On the band gaps of crystals that contain aluminium

In this table you will find 10 crystals that contain aluminium. I computed their band gaps with HSEsol, running the unnamed code. For the structures I relied on a prior relaxation with PBEsol, a separate method from the one behind these numbers. I have included the mean atomic mass, but it was not calculated in the same sense as the other columns. It comes from the formula alone.

\begin{tabular}{lrrr}
\hline
crystal & structure & mean atomic mass (u) & band gap (eV) \\
\hline
AlBO3 & R-3c & 17 & 7.8 \\
LaYAl2O6 & P4/mmm & 38 & 4.5 \\
La2ScAlO6 & P4/mmm & 45 & 4.3 \\
LaAl2BiO6 & P4\_2/mcm & 50 & 3.9 \\
K2AlInTe4 & I-42m & 91 & 2.0 \\
Al2In3N5 & Imm2 & 47 & 1.8 \\
AlIn3N4 & P3m1 & 53 & 1.2 \\
Al4SbAsP2 & R3m & 46 & 0.8 \\
Al8As4P3N & R3m & 39 & 0.3 \\
Al3AsPN & P3m1 & 33 & 0.0 \\
\hline
\end{tabular}

If we sort the table by band gap, Al3AsPN comes at one end with 0.0 eV and AlBO3 at the other with 7.8 eV. Knowing the mean atomic mass of a crystal in this table tells us little about its band gap. The mean band gap is 5.1 eV for the 4 crystals that contain oxygen and 1.0 eV for all others.